# Lattice parameter c, mean nearest-neighbour distance and formation energy for a set of crystals of the WC type

Calculations with SevenNet-l3i5, carried out in SevenNet 0.13.0, provide the lattice parameter c, mean nearest-neighbour distance and formation energy of the 8 crystals of the WC type listed in the table below. Unlike the other columns, the mean atomic mass is not calculated but is determined by the formula alone.

```
crystal  mean atomic mass (u)  c (Å)  mean nearest-neighbour distance (Å)  formation energy (eV/atom)
BP                      20.89   2.54                                 2.21                      1.0226
NbN                     53.46   2.90                                 2.25                     -1.1080
SnC                     65.36   3.09                                 2.48                      1.5390
HfSe                   128.73   3.65                                 2.73                     -1.1631
IrMo                   144.09   4.47                                 2.75                     -0.2265
AlAg                    67.43   4.34                                 2.78                     -0.0527
SnTe                   123.16   4.08                                 3.22                     -0.1800
LuY                    131.94   5.58                                 3.48                      0.0072
```

Of the crystals in the table, LuY has the largest lattice parameter c (5.58 Å) and BP the smallest (2.54 Å). In most cases, a larger mean nearest-neighbour distance is accompanied by a larger lattice parameter c. SnTe departs from this tendency: its mean nearest-neighbour distance is larger than that of IrMo (3.22 Å against 2.75 Å), yet its lattice parameter c is smaller (4.08 Å against 4.47 Å).